Computed effective electron mass and minimum direct gap of crystals that contain oxygen

For 9 crystals that contain oxygen, the effective electron mass and minimum direct gap were calculated at the TPSS level in VASP. The results are tabulated below. The geometries used were taken from prior relaxations with r2SCAN. No calculation was needed for the mean atomic mass, which followed from the formula.

<table>
<tr><th>crystal</th><th>structure</th><th>electron mass (mₑ)</th><th>minimum direct gap (eV)</th><th>mean atomic mass (u)</th></tr>
<tr><td>ZrSnPb2O6</td><td>P4/mmm</td><td>0.28</td><td>2.48</td><td>72.03</td></tr>
<tr><td>RbKNb2O6</td><td>P4/mmm</td><td>0.39</td><td>1.62</td><td>40.64</td></tr>
<tr><td>Hf2GeO6</td><td>P-3m1</td><td>0.82</td><td>2.45</td><td>58.40</td></tr>
<tr><td>ZrHfO4</td><td>I4_1/a</td><td>0.85</td><td>4.50</td><td>55.62</td></tr>
<tr><td>Sr2HfPbO6</td><td>P4/mmm</td><td>0.23</td><td>1.50</td><td>65.69</td></tr>
<tr><td>LaYMgO4</td><td>I4mm</td><td>0.53</td><td>2.88</td><td>45.16</td></tr>
<tr><td>ZrHfSn2O8</td><td>P2</td><td>0.40</td><td>3.30</td><td>52.93</td></tr>
<tr><td>LaLuMgO4</td><td>I4mm</td><td>0.54</td><td>3.03</td><td>57.45</td></tr>
<tr><td>WTeO6</td><td>Cmmm</td><td>0.39</td><td>1.39</td><td>50.93</td></tr>
</table>

Crystals with a larger effective electron mass generally had a larger minimum direct gap as well. The trend did not hold for Hf2GeO6 compared with ZrHfSn2O8. Although Hf2GeO6 had the larger effective electron mass (0.82 mₑ versus 0.40 mₑ), its minimum direct gap (2.45 eV) was smaller than that of ZrHfSn2O8 (3.30 eV). The effective electron mass was largest for ZrHfO4 (0.85 mₑ) and smallest for Sr2HfPbO6 (0.23 mₑ).